**Calculated density and volume per atom of crystals that contain bismuth**

Listed here are 10 crystals that contain bismuth together with their density and volume per atom. The calculations used PBE as implemented in VASP. The mean atomic mass follows directly from each formula and is not a result of the calculations.

\begin{tabular}{lrrrr}
\hline
crystal & structure & mean atomic mass (u) & density (g/cm³) & volume per atom (Å³) \\
\hline
WBi2 & CdI2 type & 201 & 11.85 & 28.1 \\
BiTe & wurtzite & 168 & 5.56 & 50.2 \\
MnBi4Se7 & C2/m & 120 & 7.23 & 27.6 \\
Sn2Bi3O3 & Pmmm & 114 & 9.40 & 20.1 \\
BiN & Amm2 & 111 & 10.76 & 17.2 \\
Si2Bi2S & P-3m1 & 101 & 7.11 & 23.6 \\
Be3Bi2 & P-6m2 & 89 & 7.79 & 19.0 \\
PbBiH3 & P6mm & 84 & 7.73 & 18.0 \\
BBiO & Pmmn & 79 & 7.28 & 17.9 \\
BiH4 & F-43m & 43 & 7.90 & 8.9 \\
\hline
\end{tabular}

The largest volume per atom in the table belongs to BiTe, at 50.2 Å³, and the smallest to BiH4, at 8.9 Å³. As a rule, the entries with a higher mean atomic mass are also those with a larger volume per atom. Compare BiN with Be3Bi2. BiN has the higher mean atomic mass, 111 u against 89 u, and still its volume per atom of 17.2 Å³ is smaller than the 19.0 Å³ of Be3Bi2.